## Summary of effective electron mass, lattice parameter c and volume per atom in crystals of space group C2/m that contain tellurium

Using GPAW with PBE+D3(BJ), we computed effective electron mass, lattice parameter c and volume per atom for 6 crystals of space group C2/m that contain tellurium. The values follow.

```
crystal,electron mass (mₑ),c (Å),volume per atom (Å³)
CdPTe3,0.334,7.434,29.749
GaTe,0.135,10.405,29.626
Ga3Te2Se,0.213,10.142,28.138
Ga3Te2S,0.263,10.052,27.526
Bi4TeS5,0.191,7.051,26.796
P2TeO8,0.666,6.978,12.836
```

Of all entries, P2TeO8 has the largest effective electron mass, at 0.666 mₑ, and GaTe the smallest, at 0.135 mₑ. Where the effective electron mass is larger, the lattice parameter c is usually smaller. Compared with Bi4TeS5, Ga3Te2S has a larger effective electron mass (0.263 mₑ, 0.191 mₑ) and still a larger lattice parameter c (10.052 Å, 7.051 Å). The 3 crystals that contain gallium have a mean effective electron mass of 0.204 mₑ, the others one of 0.397 mₑ.